**Volume per atom and minimum optical phonon frequency calculated for crystals of space group P3m1 that contain selenium**

Calculated values of the volume per atom and minimum optical phonon frequency are reported for 12 crystals of space group P3m1 that contain selenium. All calculations were performed with VASP 6.6.1 at the PBE level.

```json
[
  {"crystal": "MgZn3Se2S2", "volume per atom (Å³)": 22.60, "min. optical phonon at Γ (cm⁻¹)": 49},
  {"crystal": "Zn4SeS3", "volume per atom (Å³)": 21.02, "min. optical phonon at Γ (cm⁻¹)": 46},
  {"crystal": "Zn3CdSe4", "volume per atom (Å³)": 25.09, "min. optical phonon at Γ (cm⁻¹)": 33},
  {"crystal": "Cd4SeS3", "volume per atom (Å³)": 26.99, "min. optical phonon at Γ (cm⁻¹)": 29},
  {"crystal": "ZnCd3Se4", "volume per atom (Å³)": 28.26, "min. optical phonon at Γ (cm⁻¹)": 26},
  {"crystal": "CdHgTeSe", "volume per atom (Å³)": 33.37, "min. optical phonon at Γ (cm⁻¹)": 24},
  {"crystal": "Cd2HgTe2Se", "volume per atom (Å³)": 34.30, "min. optical phonon at Γ (cm⁻¹)": 22},
  {"crystal": "Zn3HgTe2Se2", "volume per atom (Å³)": 28.26, "min. optical phonon at Γ (cm⁻¹)": 22},
  {"crystal": "CdPbSe2", "volume per atom (Å³)": 34.77, "min. optical phonon at Γ (cm⁻¹)": 21},
  {"crystal": "Hg4SeS3", "volume per atom (Å³)": 27.93, "min. optical phonon at Γ (cm⁻¹)": 20},
  {"crystal": "Cd4Hg2Se5S", "volume per atom (Å³)": 29.51, "min. optical phonon at Γ (cm⁻¹)": 19},
  {"crystal": "HgPbTeSe", "volume per atom (Å³)": 39.20, "min. optical phonon at Γ (cm⁻¹)": 16}
]
```

The upper end of the minimum optical phonon frequency range is occupied by MgZn3Se2S2 (49 cm⁻¹) and the lower end by HgPbTeSe (16 cm⁻¹). A larger volume per atom is generally accompanied by a lower minimum optical phonon frequency, although the trend is not strict. This tendency is not followed by CdHgTeSe and Hg4SeS3. Although the volume per atom of CdHgTeSe is larger (33.37 Å³ against 27.93 Å³), its minimum optical phonon frequency of 24 cm⁻¹ is higher than the 20 cm⁻¹ of Hg4SeS3. In the series Zn4SeS3 46 cm⁻¹, Cd4SeS3 29 cm⁻¹, Hg4SeS3 20 cm⁻¹, where a single element is replaced by the next member down its group, the minimum optical phonon frequency decreases at every step. The mean minimum optical phonon frequency is 35 cm⁻¹ for the 5 members that contain zinc and 22 cm⁻¹ for the remainder of the set.